# A comparison of density and band gap in crystals of space group P4/mmm

For this report, 9 crystals of space group P4/mmm were studied. Their density and band gap, as calculated with revPBE in SIESTA, are shown in the table. The mean atomic mass does not come from the calculations, since it is fixed by the chemical formula.

```
crystal	density (g/cm³)	mean atomic mass (u)	band gap (eV)
SrCaTi2O6	4.3	31.94	1.80
Ca2ZrSnO6	4.5	38.61	2.03
Sr2ZrSnO6	5.5	48.12	1.82
Ba2ZrTiO6	5.9	50.97	2.15
Al2Ru	5.0	51.68	0.00
MoSeO2	4.6	51.73	0.00
Ba2ZrSnO6	6.3	58.06	1.44
Al2Ir	7.8	82.06	0.00
InSn	6.6	116.76	0.00
```

The series Ca2ZrSnO6 2.03 eV, Sr2ZrSnO6 1.82 eV, Ba2ZrSnO6 1.44 eV changes only one element, which moves down a group of the periodic table. The band gap decreases at each step. Crystals with a larger band gap mostly have a lower mean atomic mass, although this is a tendency and not a strict rule. An exception is Ba2ZrTiO6: its band gap is larger than that of SrCaTi2O6 (2.15 eV against 1.80 eV), yet its mean atomic mass is higher (50.97 u against 31.94 u). A further exception is Ba2ZrSnO6. Its band gap is larger than that of Al2Ru (1.44 eV compared with 0.00 eV), yet its mean atomic mass (58.06 u) is higher than that of Al2Ru (51.68 u). A mean band gap of 1.54 eV is found for the 6 crystals that contain oxygen, while the other crystals have a mean of 0.00 eV.